The table below lists the calculated formation energy, band gap, effective hole mass and effective electron mass of 11 crystals that contain aluminium. All values were obtained with r2SCAN in GPAW.

```json
[
  {"crystal": "AlIn2SbAs2", "structure": "I-4m2", "formation energy (eV/atom)": -0.3774, "band gap (eV)": 0.48, "hole mass (mₑ)": 0.097, "electron mass (mₑ)": 0.04},
  {"crystal": "Al2GaInSb4", "structure": "P1", "formation energy (eV/atom)": -0.2502, "band gap (eV)": 0.74, "hole mass (mₑ)": 0.132, "electron mass (mₑ)": 0.08},
  {"crystal": "AlGa5In2As8", "structure": "Cm", "formation energy (eV/atom)": -0.4474, "band gap (eV)": 0.75, "hole mass (mₑ)": 0.126, "electron mass (mₑ)": 0.05},
  {"crystal": "Al2GaSb3", "structure": "Imm2", "formation energy (eV/atom)": -0.2651, "band gap (eV)": 1.09, "hole mass (mₑ)": 0.162, "electron mass (mₑ)": 0.17},
  {"crystal": "YScAl2N4", "structure": "Pmmm", "formation energy (eV/atom)": -1.3835, "band gap (eV)": 1.24, "hole mass (mₑ)": 0.391, "electron mass (mₑ)": 0.29},
  {"crystal": "Al5InAs5P", "structure": "Pm", "formation energy (eV/atom)": -0.5959, "band gap (eV)": 1.52, "hole mass (mₑ)": 0.281, "electron mass (mₑ)": 0.32},
  {"crystal": "GaAlP2", "structure": "P-4m2", "formation energy (eV/atom)": -0.6299, "band gap (eV)": 1.91, "hole mass (mₑ)": 0.297, "electron mass (mₑ)": 0.48},
  {"crystal": "Sc2AlBiO6", "structure": "R3", "formation energy (eV/atom)": -2.9663, "band gap (eV)": 3.15, "hole mass (mₑ)": 4.469, "electron mass (mₑ)": 0.93},
  {"crystal": "CsAlS2", "structure": "C2/c", "formation energy (eV/atom)": -1.5798, "band gap (eV)": 4.10, "hole mass (mₑ)": 1.926, "electron mass (mₑ)": 0.34},
  {"crystal": "CaHfAl2O6", "structure": "R32", "formation energy (eV/atom)": -3.3122, "band gap (eV)": 4.47, "hole mass (mₑ)": 0.955, "electron mass (mₑ)": 0.82},
  {"crystal": "MgAl2O4", "structure": "spinel", "formation energy (eV/atom)": -3.2234, "band gap (eV)": 6.15, "hole mass (mₑ)": 2.616, "electron mass (mₑ)": 0.39}
]
```

The effective hole mass and the effective electron mass tend to rise together: a larger effective hole mass usually comes with a larger effective electron mass. Not every pair follows the rule. For CsAlS2 the effective hole mass is 1.926 mₑ and for GaAlP2 it is 0.297 mₑ, yet the effective electron mass of CsAlS2 (0.34 mₑ) is smaller than that of GaAlP2 (0.48 mₑ). A further exception appears for MgAl2O4 and CaHfAl2O6. Here MgAl2O4 has a larger effective hole mass, 2.616 mₑ compared with 0.955 mₑ, but an effective electron mass that is smaller, 0.39 mₑ compared with 0.82 mₑ. The mean effective electron mass is 0.22 mₑ for the crystals outside the group of 3 that contain oxygen, and 0.71 mₑ within that group. The effective electron mass ranges from 0.04 mₑ for AlIn2SbAs2 to 0.93 mₑ for Sc2AlBiO6.